Each row of the table is one of 20 crystals with the Heusler structure. The columns hold Debye temperature and maximum zone-centre phonon frequency without LO shift, and these were computed in the unnamed code with r2SCAN.

```json
[
  {"crystal": "LiAl2Co", "elastic Debye temperature (K)": 628, "max. phonon at Γ, no LO shift (cm⁻¹)": 504},
  {"crystal": "Li2TiAl", "elastic Debye temperature (K)": 598, "max. phonon at Γ, no LO shift (cm⁻¹)": 478},
  {"crystal": "LiCo2Sn", "elastic Debye temperature (K)": 446, "max. phonon at Γ, no LO shift (cm⁻¹)": 432},
  {"crystal": "LiSc2Rh", "elastic Debye temperature (K)": 312, "max. phonon at Γ, no LO shift (cm⁻¹)": 400},
  {"crystal": "AlFeCo2", "elastic Debye temperature (K)": 593, "max. phonon at Γ, no LO shift (cm⁻¹)": 362},
  {"crystal": "Al2CoRu", "elastic Debye temperature (K)": 603, "max. phonon at Γ, no LO shift (cm⁻¹)": 361},
  {"crystal": "Al2CoCu", "elastic Debye temperature (K)": 510, "max. phonon at Γ, no LO shift (cm⁻¹)": 337},
  {"crystal": "TiAlNi2", "elastic Debye temperature (K)": 488, "max. phonon at Γ, no LO shift (cm⁻¹)": 331},
  {"crystal": "AlGaRu2", "elastic Debye temperature (K)": 488, "max. phonon at Γ, no LO shift (cm⁻¹)": 322},
  {"crystal": "AlRu2Mo", "elastic Debye temperature (K)": 442, "max. phonon at Γ, no LO shift (cm⁻¹)": 318},
  {"crystal": "Al2CoAg", "elastic Debye temperature (K)": 376, "max. phonon at Γ, no LO shift (cm⁻¹)": 292},
  {"crystal": "Ti2CrPt", "elastic Debye temperature (K)": 390, "max. phonon at Γ, no LO shift (cm⁻¹)": 282},
  {"crystal": "NbWMo2", "elastic Debye temperature (K)": 411, "max. phonon at Γ, no LO shift (cm⁻¹)": 252},
  {"crystal": "Ti2VPt", "elastic Debye temperature (K)": 372, "max. phonon at Γ, no LO shift (cm⁻¹)": 249},
  {"crystal": "TaNbMo2", "elastic Debye temperature (K)": 342, "max. phonon at Γ, no LO shift (cm⁻¹)": 248},
  {"crystal": "Ti2NbPt", "elastic Debye temperature (K)": 339, "max. phonon at Γ, no LO shift (cm⁻¹)": 245},
  {"crystal": "Ti2TaW", "elastic Debye temperature (K)": 216, "max. phonon at Γ, no LO shift (cm⁻¹)": 221},
  {"crystal": "TaNb2W", "elastic Debye temperature (K)": 267, "max. phonon at Γ, no LO shift (cm⁻¹)": 218},
  {"crystal": "PaInRu2", "elastic Debye temperature (K)": 221, "max. phonon at Γ, no LO shift (cm⁻¹)": 159},
  {"crystal": "Ac2ZnSn", "elastic Debye temperature (K)": 156, "max. phonon at Γ, no LO shift (cm⁻¹)": 110}
]
```

The maximum zone-centre phonon frequency without LO shift is highest for LiAl2Co (504 cm⁻¹) and lowest for Ac2ZnSn (110 cm⁻¹). Compare the columns for Debye temperature and maximum zone-centre phonon frequency without LO shift. Where the Debye temperature is higher, the maximum zone-centre phonon frequency without LO shift is mostly higher too. The tendency does not hold everywhere. Take AlRu2Mo and LiSc2Rh. The Debye temperature of AlRu2Mo is 442 K and that of LiSc2Rh is 312 K, so AlRu2Mo has the higher Debye temperature. Even so, the maximum zone-centre phonon frequency without LO shift of AlRu2Mo is lower than that of LiSc2Rh, 318 cm⁻¹ compared with 400 cm⁻¹. Another exception is Al2CoRu compared with LiCo2Sn. Al2CoRu has the higher Debye temperature, 603 K against 446 K. Yet its maximum zone-centre phonon frequency without LO shift is lower, 361 cm⁻¹ compared with 432 cm⁻¹. Averaged over the 4 crystals that contain lithium, the maximum zone-centre phonon frequency without LO shift is 454 cm⁻¹. Averaged over all other crystals, it is 269 cm⁻¹.